### Calculated change in volume per atom and maximum gap near the Fermi level of point defects in crystals that contain sulfur

For 11 point defects in crystals that contain sulfur we calculated the change in volume per atom and maximum gap near the Fermi level with r2SCAN+rVV10, using the unnamed plane-wave code, and collected the results in the table below.

```
crystal      crystal structure                      defect  change in volume (%)  max. gap near the Fermi level (eV)
Cu3AsS4                 Pmn2_1  Pb-doped, cell of 32 atoms                   4.9                               0.513
Ag2HgGeTe3S                 Cm  Cl-doped, cell of 32 atoms                   2.5                               0.307
GeSb2Te3S                  R3m  Bi-doped, cell of 28 atoms                   2.3                               0.308
AgGaS2                   I-42d  In-doped, cell of 32 atoms                   1.7                               1.452
MoS2                  P6_3/mmc  Ga-doped, cell of 24 atoms                   1.4                               0.593
AlAgS2                    P3m1                    5.56% Se                   0.9                               2.237
Pt2Sn3S10                 C2/m  Cl-doped, cell of 45 atoms                  −0.4                               1.423
WMo3Te7S                    Cm  Cl-doped, cell of 48 atoms                  −1.0                               0.621
SnS2                     Fd-3m  Se-doped, cell of 24 atoms                  −1.2                               1.113
CuSbS2                    Pnma  Hf-doped, cell of 32 atoms                  −1.7                               0.324
Cu2ZnSnS4                I-42m  Ru-doped, cell of 32 atoms                  −2.2                               0.336
```

The largest change in volume per atom here is that of Pb-doped Cu3AsS4, 4.9 %, and the smallest is that of Ru-doped Cu2ZnSnS4, −2.2 %. The maximum gap near the Fermi level and the change in volume per atom do not follow each other in any clear way here. Of the crystals in the table, 3 contain tin. Their change in volume per atom averages −1.3 %, while the other crystals average 1.4 %.